Listed below are the ionisation energy, electron affinity, mean nearest-neighbour distance and surface energy of 17 films with (100) faces. All values were calculated at the PBEsol level, with Quantum ESPRESSO 7.5 used throughout.

```
crystal	crystal structure	film	ionisation energy (eV)	electron affinity (eV)	mean nearest-neighbour distance (Å)	surface energy (J/m²)
CsRbO2(100)	Imm2	4.2 Å	2.01	0.94	2.08	0.317
Ba2Sr2P2O(100)	I4/mmm	4.8 Å	2.33	1.58	2.75	0.566
NaLaCd4P4(100)	P2/m	21.0 Å	4.32	3.47	2.64	0.539
Rb2S3(100)	Cmc2_1	11.0 Å	4.52	3.14	2.55	0.237
Cd2TeSe(100)	P4/nmm	8.3 Å	4.72	3.89	2.63	0.183
YOF(100)	P4/nmm	9.5 Å	4.95	1.22	2.23	1.105
BaSrZrTiO6(100)	I-4	5.7 Å	4.97	1.35	2.02	0.934
Mg2Ge3O8(100)	C2/m	4.9 Å	5.23	2.01	1.88	0.884
Al3In2As5(100)	I-4m2	4.1 Å	5.31	3.75	2.45	0.577
Al3Cu2AgO6(100)	C2/m	19.4 Å	5.59	5.04	1.86	2.809
ZnGeN2(100)	Pna2_1	5.5 Å	5.74	4.13	1.80	1.583
In2O3(100)	Pbcn	15.9 Å	5.89	4.92	2.11	1.158
LiSiNO(100)	Pca2_1	5.2 Å	5.91	2.41	1.68	1.474
CsSrBr3(100)	Pnma	12.6 Å	6.65	2.55	3.07	0.215
ZrO2(100)	C2/m	12.6 Å	7.18	2.88	2.00	0.897
HfTiO4(100)	C2	7.3 Å	7.69	4.51	1.87	1.031
GeO2(100)	rutile	11.1 Å	8.38	6.37	1.86	1.063
```

- A higher surface energy is, in most cases, accompanied by a smaller mean nearest-neighbour distance.
- YOF(100) goes against this: its surface energy is higher than that of Mg2Ge3O8(100) (1.105 J/m² against 0.884 J/m²), yet its mean nearest-neighbour distance is larger (2.23 Å against 1.88 Å).
- The highest surface energy in the table is found for Al3Cu2AgO6(100) (2.809 J/m²), and the lowest for Cd2TeSe(100) (0.183 J/m²).